## Overview of distance to the site's neighbours and substitution energy for mercury-doped crystals

I've put the distance to the site's neighbours and substitution energy of 11 mercury-doped crystals into the table below. The figures come from PET-MAD-S 1.6 calculations run in UPET.

| crystal | crystal structure | defect | mean distance to neighbours (Å) | substitution energy (eV) |
|---|---|---|---|---|
| LaTl3 | Cu3Au type | Hg-doped, cell of 32 atoms | 3.41 | 0.091 |
| Ag3Au | I4/mmm | Hg-doped, cell of 32 atoms | 2.95 | 0.225 |
| SrAg4BiSb | R3m | Hg-doped, cell of 28 atoms | 3.22 | 0.488 |
| Ga4InSb5 | R3m | Hg-doped, cell of 30 atoms | 2.77 | 0.782 |
| GaInSb2 | R3m | Hg-doped, cell of 28 atoms | 2.76 | 0.790 |
| AlGaIn2Sb4 | P3m1 | Hg-doped, cell of 32 atoms | 2.77 | 0.814 |
| AlGa2In2As5 | R3m | Hg-doped, cell of 30 atoms | 2.59 | 1.304 |
| AlPd | CsCl type | Hg-doped, cell of 32 atoms | 2.78 | 1.530 |
| InAgSe2 | I-42d | Hg-doped, cell of 40 atoms | 2.66 | 1.603 |
| AlNi | CsCl type | Hg-doped, cell of 32 atoms | 2.60 | 2.112 |
| Ti4C3 | R-3m | Hg-doped, cell of 28 atoms | 2.41 | 3.576 |

On the whole, crystals with a higher substitution energy have a smaller distance to the site's neighbours, though not without exceptions. Hg-doped AlPd has a higher substitution energy than Hg-doped GaInSb2 (1.530 eV against 0.790 eV), but its distance to the site's neighbours, 2.78 Å, is larger than that of Hg-doped GaInSb2, 2.76 Å. Hg-doped InAgSe2 is another exception: its substitution energy is higher than that of Hg-doped AlGa2In2As5 (1.603 eV against 1.304 eV), yet its distance to the site's neighbours is larger (2.66 Å against 2.59 Å). The substitution energy is highest for Hg-doped Ti4C3, at 3.576 eV, and lowest for Hg-doped LaTl3, at 0.091 eV.

All defects here are neutral, with energies given for exchange of atoms with the pure elements.